This table holds calculated values of the minimum direct gaps for 13 crystals that contain aluminium. The calculations were done in GPAW 26.7.0 with local orbitals at the PBE level. Before these calculations, the structures were relaxed with a different method, PBEsol. The mean atomic mass follows from the formula and does not depend on the calculations.

| crystal | structure | mean atomic mass (u) | minimum direct gap (eV) |
|---|---|---|---|
| Al2O3 | C2/m | 20.4 | 4.8 |
| AlGaO3 | R3c | 28.9 | 4.0 |
| ScZn2Al3O8 | R-3m | 27.5 | 3.6 |
| AlGaO3 | Cm | 28.9 | 3.3 |
| AlGaO3 | C2/m | 28.9 | 3.2 |
| GaAlN2 | P3m1 | 31.2 | 2.9 |
| AlGaIn2O6 | P-6m2 | 42.2 | 2.1 |
| Al2CO | P-6m2 | 20.5 | 1.8 |
| GaAlP2 | P-4m2 | 39.7 | 1.7 |
| AlGaInN3 | Cmc2_1 | 42.3 | 1.5 |
| AlGa2As3 | Imm2 | 65.2 | 1.0 |
| AlGaIn2S6 | P-6m2 | 51.9 | 0.4 |
| GaAlN2 | P2/m | 31.2 | 0.3 |

Crystals with a higher mean atomic mass mostly have a smaller minimum direct gap, although this is a tendency rather than a strict rule. Compare AlGaO3 (R3c) with Al2CO. Although the mean atomic mass of AlGaO3 (R3c) (28.9 u) is higher than that of Al2CO (20.5 u), the minimum direct gap of AlGaO3 (R3c) (4.0 eV) is larger than that of Al2CO (1.8 eV).